# Point defects in crystals that contain magnesium: distance to the site's neighbours, maximum gap near the Fermi level and change in volume per atom

The table lists the distance to the site's neighbours, maximum gap near the Fermi level and change in volume per atom of 12 point defects in crystals that contain magnesium, calculated with r2SCAN in the unnamed plane-wave code.

<table>
<tr><th>crystal</th><th>crystal structure</th><th>defect</th><th>mean distance to neighbours (Å)</th><th>max. gap near the Fermi level (eV)</th><th>change in volume (%)</th></tr>
<tr><td>MgSnAsP</td><td>I2_12_12_1</td><td>In-doped, cell of 40 atoms</td><td>2.623</td><td>1.17</td><td>1.10</td></tr>
<tr><td>MgZn4CdO6</td><td>Cm</td><td>Mn-doped, cell of 24 atoms</td><td>2.057</td><td>0.36</td><td>0.95</td></tr>
<tr><td>MgSiP2</td><td>I-42d</td><td>Ga-doped, cell of 64 atoms</td><td>2.348</td><td>1.57</td><td>0.39</td></tr>
<tr><td>MgZnSiGeO6</td><td>R3</td><td>Cd-doped, cell of 40 atoms</td><td>2.235</td><td>4.07</td><td>2.52</td></tr>
<tr><td>MgCdSeS</td><td>Pmm2</td><td>As-doped, cell of 32 atoms</td><td>2.626</td><td>1.13</td><td>0.98</td></tr>
<tr><td>MgHg3Te4</td><td>I-42m</td><td>P-doped, cell of 32 atoms</td><td>2.484</td><td>0.46</td><td>-2.27</td></tr>
<tr><td>Mg2ZnO3</td><td>P-3m1</td><td>Cu-doped, cell of 36 atoms</td><td>2.051</td><td>1.01</td><td>-0.13</td></tr>
<tr><td>MgZn5S6</td><td>Cm</td><td>Ga-doped, cell of 36 atoms</td><td>2.449</td><td>2.43</td><td>1.22</td></tr>
<tr><td>Ba2MgP2</td><td>Ibam</td><td>S-doped, cell of 30 atoms</td><td>2.619</td><td>0.99</td><td>-0.79</td></tr>
<tr><td>MgS</td><td>rock salt</td><td>As-doped, cell of 54 atoms</td><td>2.665</td><td>2.57</td><td>0.78</td></tr>
<tr><td>MgZnSiO4</td><td>Imma</td><td>In-doped, cell of 56 atoms</td><td>2.155</td><td>3.28</td><td>2.19</td></tr>
<tr><td>Mg3BN3</td><td>P6_3/mmc</td><td>In-doped, cell of 56 atoms</td><td>1.921</td><td>1.62</td><td>2.41</td></tr>
</table>

In most cases, a larger maximum gap near the Fermi level goes with a larger change in volume per atom. The tendency does not hold for Cu-doped Mg2ZnO3 and Mn-doped MgZn4CdO6. Although Cu-doped Mg2ZnO3 has the larger maximum gap near the Fermi level, 1.01 eV compared with 0.36 eV, its change in volume per atom of -0.13 % is smaller than the 0.95 % of Mn-doped MgZn4CdO6. The largest change in volume per atom in the table belongs to Cd-doped MgZnSiGeO6, at 2.52 %. The smallest change in volume per atom belongs to P-doped MgHg3Te4, at -2.27 %. For the 3 crystals that contain silicon, the mean change in volume per atom is 1.70 %. For the remaining crystals it is 0.47 %.